Band gaps of crystals that contain boron

In this section we compare 11 crystals that contain boron. With G0W0@r2SCAN in VASP 6.6.1, we calculate their band gaps, which the table lists. The crystal structures come from an earlier relaxation with r2SCAN. We do not calculate the mean atomic mass. We take it from the formula of each crystal.

| crystal | structure | mean atomic mass (u) | band gap (eV) |
|---|---|---|---|
| In6BSb7 | R3 | 110.86 | 0.38 |
| B5SbAsP3 | R3m | 34.37 | 0.78 |
| GaBP2 | P3m1 | 35.62 | 1.01 |
| B5SbAs4 | R3m | 47.55 | 1.29 |
| Sc2In2BN5 | R3m | 40.04 | 1.74 |
| B4AsP3 | R3m | 26.39 | 1.74 |
| GaCu2BSe4 | I-4 | 65.44 | 1.75 |
| BP | wurtzite | 20.89 | 1.82 |
| B3AsP2 | P3m1 | 28.22 | 1.87 |
| GaSnBO4 | Pnma | 37.61 | 4.53 |
| BaGaBO4 | Pnma | 40.27 | 5.75 |

We find no clear connection between the mean atomic mass and the band gap of these crystals. The band gap ranges from 0.38 eV for In6BSb7 up to 5.75 eV for BaGaBO4. Sc2In2BN5 and BaGaBO4 have nearly the same mean atomic mass (40.04 u and 40.27 u), but their band gaps differ clearly (1.74 eV and 5.75 eV). For the band gap, we find a mean of 3.26 eV among the 4 crystals that contain gallium and a mean of 1.37 eV among the others.

Whether all of these crystals can be made is a question these calculations do not answer, and some of them exist only on paper.